This table holds formation energy and density for 16 crystals of space group Pc. The calculations used SevenNet-l3i5 as implemented in SevenNet. Unlike the other columns, the mean atomic mass follows directly from the formula.

\begin{tabular}{lrrr}
\hline
crystal & mean atomic mass (u) & formation energy (eV/atom) & density (g/cm³) \\
\hline
CaLi2ZrS4 & 34.2 & -1.588 & 2.851 \\
SiGeO4 & 27.5 & -2.195 & 2.888 \\
Na2CaZrS4 & 38.2 & -1.536 & 2.909 \\
Li2AlGaO4 & 21.8 & -2.387 & 3.346 \\
Mg2SiGeN4 & 25.7 & -0.906 & 3.713 \\
TiSnS4 & 49.1 & -0.633 & 4.118 \\
ZrSnS4 & 56.4 & -0.790 & 4.414 \\
AlGa2BAs2N2 & 44.4 & -0.208 & 4.920 \\
AlGa3Sb4 & 90.4 & -0.141 & 5.056 \\
HfSnS4 & 70.9 & -0.803 & 5.644 \\
ZrGeO4 & 38.0 & -2.442 & 5.728 \\
ScTaO4 & 48.3 & -3.148 & 7.130 \\
Nb2AsP & 72.9 & -0.841 & 7.135 \\
HfSiO4 & 45.1 & -3.015 & 7.518 \\
HfGeO4 & 52.5 & -2.544 & 8.130 \\
TaNbAsP & 94.9 & -0.788 & 9.350 \\
\hline
\end{tabular}

Of all crystals here, TaNbAsP has the highest density (9.350 g/cm³) and CaLi2ZrS4 the lowest density (2.851 g/cm³). Where the mean atomic mass is higher, the density is usually higher too.

The trend fails for TiSnS4 and ZrGeO4. TiSnS4 has the higher mean atomic mass of the two, 49.1 u against 38.0 u. Still, its density is lower, at 4.118 g/cm³ against 5.728 g/cm³. TiSnS4 has heavier atoms but is less dense than ZrGeO4. The reason is that its atoms take up more room: 19.814 Å³ per atom against 11.008 Å³. Density is mean atomic mass over volume per atom. AlGa3Sb4 and HfSiO4 are also an exception. AlGa3Sb4 has the higher mean atomic mass (90.4 u against 45.1 u), but its density is lower: 5.056 g/cm³ against 7.518 g/cm³. For AlGa3Sb4, the volume per atom is 29.691 Å³. For HfSiO4, it is 9.961 Å³. Because density is mean atomic mass divided by volume per atom, this extra room makes AlGa3Sb4 the less dense one despite its heavier atoms. The mean atomic mass of TiSnS4 is 49.1 u, close to the 48.3 u of ScTaO4. Yet the density is 4.118 g/cm³ for TiSnS4 and 7.130 g/cm³ for ScTaO4.